The values in the table are not measured but calculated: band gaps for 8 crystals of space group P3m1, obtained with PBE in SIESTA. The atomic positions and cell shapes come from an earlier relaxation with LDA. The mean atomic mass is taken from the formula, not computed in the calculations.

\begin{tabular}{lrr}
\hline
crystal & band gap (eV) & mean atomic mass (u) \\
\hline
In6Sb5As & 0.00 & 114.39 \\
MgCdTe2 & 1.66 & 97.98 \\
Ga6Sb5As & 0.00 & 91.84 \\
Al3Ga3Sb5P & 0.20 & 77.49 \\
Al6Sb5As & 0.56 & 70.47 \\
B6Sb5As & 0.80 & 62.38 \\
Ga2CuAgO4 & 0.00 & 46.86 \\
Si3Ge & 0.40 & 39.22 \\
\hline
\end{tabular}

In this table, the band gap and the mean atomic mass show no clear relation. Of the crystals in the table, 3 contain gallium. Their mean band gap is 0.07 eV, compared with 0.68 eV for all the others.